The formation energy, elastic constant C44, Young's modulus and bulk modulus of 9 crystals of three elements were computed at the PET-MAD-S 1.6+D3(BJ) level with UPET. The table below gives the results.

```
crystal          formation energy (eV/atom)  C44 (GPa)  Young's modulus (GPa)  bulk modulus (GPa)
YAlN2 (R-3m)                        −1.5873     121.82                 284.59                 192
Al7GaP8 (R3m)                       −0.6942      42.65                 121.38                  82
GaCuSe2 (I-42d)                     −0.5621      38.62                  73.31                  67
Al3Ga2As5 (R3m)                     −0.5370      35.43                 101.74                  69
Al4GaSb5 (R3m)                      −0.2216      23.50                  68.39                  52
Hg3SeS2 (R3)                        −0.2555       9.78                  33.57                  53
WTeSe (P-6m2)                       −0.3296       9.49                  62.01                  39
WSeS (P-3m1)                        −0.8119       8.08                  81.64                  54
BiSbI6 (R3)                         −0.7266       6.21                  17.83                  12
```

- A higher Young's modulus tended to go with a higher bulk modulus.
- Al4GaSb5 and Hg3SeS2 went against this tendency. Al4GaSb5 had the higher Young's modulus (68.39 GPa against 33.57 GPa), yet its bulk modulus (52 GPa) was lower than that of Hg3SeS2 (53 GPa).
- YAlN2 had the highest bulk modulus, at 192 GPa, and BiSbI6 the lowest, at 12 GPa.
- Averaged over the 4 crystals that contain aluminium, the bulk modulus was 99 GPa, against 45 GPa for the rest.